Calculated surface energy and mean nearest-neighbour distance for films that contain molybdenum

Calculations with PET-OMat-S in UPET gave the surface energy and mean nearest-neighbour distance of 10 films that contain molybdenum, which are collected in the table.

<table>
<tr><th>crystal</th><th>crystal structure</th><th>film</th><th>surface energy (J/m²)</th><th>mean nearest-neighbour distance (Å)</th></tr>
<tr><td>MoB4(110)</td><td>Immm</td><td>10.1 Å</td><td>1.9</td><td>1.83</td></tr>
<tr><td>HfMoN2(11-20)</td><td>P-6m2</td><td>8.8 Å</td><td>1.8</td><td>2.11</td></tr>
<tr><td>WMo2C3(010)</td><td>Cm</td><td>8.7 Å</td><td>3.5</td><td>2.12</td></tr>
<tr><td>AlMoB(001)</td><td>Cmcm</td><td>7.7 Å</td><td>2.7</td><td>2.14</td></tr>
<tr><td>TaMo4(0001)</td><td>R-3m</td><td>4.6 Å</td><td>2.8</td><td>2.48</td></tr>
<tr><td>Mo5As4(110)</td><td>I4/m</td><td>20.3 Å</td><td>0.8</td><td>2.53</td></tr>
<tr><td>VMo4Si2Ge(101)</td><td>I4/mcm</td><td>8.6 Å</td><td>2.0</td><td>2.54</td></tr>
<tr><td>MnMo(010)</td><td>Cmmm</td><td>12.7 Å</td><td>2.6</td><td>2.56</td></tr>
<tr><td>IrMo(100)</td><td>Pmma</td><td>13.4 Å</td><td>2.3</td><td>2.66</td></tr>
<tr><td>WMo2(001)</td><td>Fmmm</td><td>13.5 Å</td><td>2.8</td><td>2.69</td></tr>
</table>

Of all entries, WMo2(001) has the largest mean nearest-neighbour distance (2.69 Å) and MoB4(110) the smallest (1.83 Å). A plot of the mean nearest-neighbour distance against the surface energy for these crystals would show no clear trend.